# Table of calculated net spin moment per atom and density of states near the Fermi level: sheets that contain vanadium

Listed below are 7 sheets that contain vanadium together with their net spin moment per atom and density of states near the Fermi level. Each value comes from a calculation with r2SCAN in VASP. All calculations used structures that had been relaxed beforehand with PBEsol.

| crystal | net moment per atom (μB) | DOS within 0.2 eV of the Fermi level (states/eV per atom) |
|---|---|---|
| VCl3 | 0.50 | 0.58 |
| V3Se4S2 | 0.27 | 0.36 |
| VSnSe2S2 | 0.18 | 0.35 |
| VMoTeS3 | 0.10 | 0.33 |
| VPtTe2Se2 | 0.20 | 0.28 |
| VW2Se2S4 | 0.10 | 0.21 |
| VSn2S6 | 0.11 | 0.10 |

Of the crystals in the table, VCl3 has the highest density of states near the Fermi level, at 0.58 states/eV per atom, and VSn2S6 has the lowest, at 0.10 states/eV per atom. The density of states near the Fermi level and the net spin moment per atom mostly move in the same direction. A crystal with a higher density of states near the Fermi level usually also has a larger net spin moment per atom. One exception: VMoTeS3 has a higher density of states near the Fermi level than VSn2S6 (0.33 states/eV per atom against 0.10 states/eV per atom), while the net spin moment per atom of VMoTeS3 is smaller (0.10 μB against 0.11 μB).